This table gathers calculated values of substitution energy, distance to the site's neighbours and change in volume per atom for 14 tin-doped crystals. The calculations used PET-OMAD-S and were run in UPET.

```
crystal,crystal structure,defect,substitution energy (eV),mean distance to neighbours (Å),change in volume (%)
GaInN2,P-4m2,"Sn-doped, −0.5% biaxial strain in the (001) plane, cell of 32 atoms",-0.034,2.0782,-0.132
CoNi3Si8,I4/mmm,"Sn-doped, cell of 24 atoms",1.398,2.4465,3.406
Ga2CuAsSe2,I-4m2,"Sn-doped, cell of 54 atoms",1.292,2.5120,1.115
ZnCu2SiTe4,I-42m,"Sn-doped, cell of 32 atoms",1.422,2.5810,-0.013
PdAs2,Pa-3,"Sn-doped, cell of 24 atoms",0.339,2.5976,1.587
AlGa2SbAs2,Pmn2_1,"Sn-doped, cell of 24 atoms",0.803,2.6068,0.163
Cu3BiSe4,I-42m,"Sn-doped, cell of 32 atoms",-0.715,2.6069,-0.989
Ga3AlAs4,P-43m,"Sn-doped, cell of 32 atoms",0.683,2.6107,1.441
TiS,NiAs type,"Sn-doped, cell of 36 atoms",4.548,2.6114,3.317
GaBi,zinc blende,"Sn-doped, cell of 32 atoms",0.093,2.6235,-0.725
TiAlCu2,Heusler,"Sn-doped, cell of 32 atoms",0.713,2.6849,1.455
InPt7,Fm-3m,"Sn-doped, cell of 32 atoms",-0.112,2.7928,0.099
Al3Cu,C2/m,"Sn-doped, cell of 36 atoms",0.648,2.8966,2.913
PdPb2,I4/mcm,"Sn-doped, cell of 24 atoms",-0.316,3.3678,-0.569
```

Among these crystals, Sn-doped CoNi3Si8 has the largest change in volume per atom (3.406 %) and Sn-doped Cu3BiSe4 the smallest (-0.989 %). Crystals with a higher substitution energy tend to have a larger change in volume per atom as well. The trend does not hold for Sn-doped ZnCu2SiTe4 and Sn-doped PdAs2. Although Sn-doped ZnCu2SiTe4 has the higher substitution energy (1.422 eV versus 0.339 eV), its change in volume per atom of -0.013 % is smaller than the 1.587 % of Sn-doped PdAs2. A similar substitution energy does not mean a similar change in volume per atom: Sn-doped CoNi3Si8 and Sn-doped ZnCu2SiTe4 have 1.398 eV and 1.422 eV, but 3.406 % and -0.013 %. The defects are neutral, and their energies refer to atoms exchanged with the pure elements.